Below are 6 crystals of space group P4/mnc. Their minimum direct gap, effective electron mass and lattice parameter a were calculated with r2SCAN. The program was VASP 6.6.1. The mean atomic mass is not a result of the calculations. It follows from the formula.

```
crystal  minimum direct gap (eV)  mean atomic mass (u)  electron mass (mₑ)  a (Å)
K2SnCl6                    3.256                    46                0.63  6.972
K2TeBr6                    2.602                    76                0.63  7.449
K2SnBr6                    2.015                    75                0.50  7.355
K2GeBr6                    1.304                    70                0.48  7.200
K2PbBr6                    0.951                    85                0.43  7.369
K2SnI6                     0.942                   106                0.39  7.900
```

The mean atomic mass and the lattice parameter a tend to rise together. There may be exceptions. The tendency does not hold for K2PbBr6 and K2TeBr6. The mean atomic mass of K2PbBr6 is 85 u, that of K2TeBr6 is 76 u. The lattice parameter a of K2PbBr6 is 7.369 Å, that of K2TeBr6 is 7.449 Å, so it is smaller for K2PbBr6.

In K2GeBr6 7.200 Å, K2SnBr6 7.355 Å, K2PbBr6 7.369 Å, one element moves down its group. The lattice parameter a increases every time. The largest lattice parameter a in the table belongs to K2SnI6, at 7.900 Å. The smallest belongs to K2SnCl6, at 6.972 Å.